## Computed distance to the site's neighbours and density of states near the Fermi level across point defects in crystals that contain tellurium

Below are 15 point defects in crystals that contain tellurium with their distance to the site's neighbours and density of states near the Fermi level. All values were calculated in VASP 6.6.1 at the PBE+D3(BJ) level.

| crystal | crystal structure | defect | mean distance to neighbours (Å) | DOS within 0.4 eV of the Fermi level (states/eV per atom) |
|---|---|---|---|---|
| TaWTeS3 | P3m1 | 8.33% N | 2.04 | 0.403 |
| TaMoTe2S2 | P-6m2 | W-doped, cell of 24 atoms | 2.43 | 0.510 |
| Zr2Hf3Te5S5 | P3m1 | 16.7% Sc | 2.53 | 0.249 |
| Pt4TeSe5S2 | Cm | 16.7% As | 2.54 | 0.263 |
| MoTeSe | Pmn2_1 | 25% As | 2.54 | 0.346 |
| MoTe2 | P2_1/m | 6.25% Sb | 2.74 | 0.363 |
| Zr2AlAsTe2 | P-4m2 | 25% Ge | 2.78 | 0.275 |
| ZrTiTe4 | P2/m | Al-doped, cell of 24 atoms | 2.80 | 0.413 |
| WTe2 | Pmn2_1 | 6.25% Sb | 2.81 | 0.291 |
| Nb2TeSe3 | P3m1 | 8.33% Sb, +1% biaxial strain in the (0001) plane | 2.82 | 0.695 |
| HfSiTe | P4/nmm | 12.5% Zr | 2.84 | 0.194 |
| Pt5Te4Se5S | Cm | 10% Sb | 2.88 | 0.334 |
| ZrTe2 | CdI2 type | 12.5% I, +1% biaxial strain in the (0001) plane | 2.96 | 0.400 |
| Hf4Te5Se3 | P3m1 | I-doped, cell of 36 atoms | 2.96 | 0.271 |
| Sn2TeSeS2 | P3m1 | Bi-doped, −2% biaxial strain in the (0001) plane, cell of 24 atoms | 2.98 | 0.296 |

- Range of density of states near the Fermi level: from 0.194 states/eV per atom for HfSiTe with 12.5% Zr up to 0.695 states/eV per atom for Nb2TeSe3 with 8.33% Sb.
- Between the distance to the site's neighbours and the density of states near the Fermi level there is no clear connection in this set.
- For the 3 entries that contain hafnium, the mean density of states near the Fermi level comes to 0.238 states/eV per atom, against 0.382 states/eV per atom for the others.
- Matching distance to the site's neighbours does not mean matching density of states near the Fermi level here. WTe2 with 6.25% Sb (2.81 Å) has a density of states near the Fermi level of 0.291 states/eV per atom, Nb2TeSe3 with 8.33% Sb (2.82 Å) one of 0.695 states/eV per atom.